# Crystals with the wurtzite structure, with calculated formation energy and lattice parameter a

This entry recorded the formation energy and lattice parameter a of 14 crystals with the wurtzite structure. All values were calculated at the MACE-MPA-0 level with MACE 0.3.16.

```
crystal  formation energy (eV/atom)  a (Å)
ZnO                         -1.5715  3.284
TiS                         -0.9765  3.463
ZnS                         -0.8118  3.852
ZnSe                        -0.7255  4.067
ZnTe                        -0.4971  4.390
CdTe                        -0.4939  4.701
InAs                        -0.2558  4.374
PdO                         -0.1341  2.912
CuSe                        -0.1314  3.869
WP                           0.0387  2.998
AgTe                         0.0426  4.412
TaAs                         0.0997  3.109
BiP                          0.2265  4.895
WAs                          0.3999  3.022
```

Between the formation energy and the lattice parameter a, the table revealed no consistent tendency. For the 3 crystals that contain tellurium, the mean lattice parameter a came to 4.501 Å. The remaining crystals averaged 3.622 Å.